For 16 crystals of three elements, the density and Fermi velocity were calculated with PBE, using VASP 6.6.1, and the results are collected in the following table.

\begin{tabular}{lrr}
\hline
crystal & density (g/cm³) & mean Fermi velocity (×10⁵ m/s) \\
\hline
CrRu2Si (Heusler) & 9.076 & 1.26 \\
FeNi2Ge (P4/mmm) & 8.704 & 2.21 \\
TiAl2Co (R-3m) & 4.584 & 2.40 \\
TiTaW (P3m1) & 13.009 & 2.96 \\
CoNiRu (I4mm) & 10.201 & 3.17 \\
TaZnN2 (P-6m2) & 10.456 & 3.40 \\
NiAgPt2 (P4/mmm) & 15.409 & 3.57 \\
AlWN2 (Imm2) & 10.155 & 3.83 \\
LuRuS2 (R-3m) & 8.433 & 3.94 \\
TiTaS2 (Imm2) & 8.005 & 4.08 \\
InNi2Sb (Immm) & 8.902 & 4.82 \\
TaVRe2 (P2/m) & 16.408 & 5.46 \\
AgSbTe2 (R-3m) & 7.035 & 6.26 \\
GaTlBi2 (P4/mmm) & 9.693 & 6.97 \\
LaMgHg2 (Heusler) & 9.084 & 7.15 \\
Mg2AgAu (Heusler) & 8.089 & 12.47 \\
\hline
\end{tabular}

At the extremes of the table are Mg2AgAu, whose Fermi velocity of 12.47 ×10⁵ m/s is the highest Fermi velocity listed, and CrRu2Si, whose Fermi velocity of 1.26 ×10⁵ m/s is the lowest Fermi velocity. In these data, knowledge of the density gives little indication of the Fermi velocity. With a density of 8.005 g/cm³, TiTaS2 closely matches Mg2AgAu (8.089 g/cm³), but the Fermi velocity of TiTaS2, 4.08 ×10⁵ m/s, is clearly distinct from the 12.47 ×10⁵ m/s of Mg2AgAu.